### Crystals of space group P6/mmm that contain thallium: maximum zone-centre phonon frequency without LO shift and lattice parameter a

The maximum zone-centre phonon frequency without LO shift and lattice parameter a of 6 crystals of space group P6/mmm that contain thallium were calculated with MACE-MPA-0 in MACE and are tabulated below.

```
crystal,"max. phonon at Γ, no LO shift (cm⁻¹)",a (Å)
Zn3Tl2TeN2,788.75,6.34
TlBi2,67.58,5.73
TlPb2,76.64,5.70
TlSb2,53.41,5.59
In2Tl,85.97,5.50
TlAs2,83.12,5.11
```

Across the table, maximum zone-centre phonon frequency without LO shift does not follow lattice parameter a in any evident way. Along TlAs2 5.11 Å, TlSb2 5.59 Å, TlBi2 5.73 Å, with one element descending its group, the lattice parameter a grows at every step.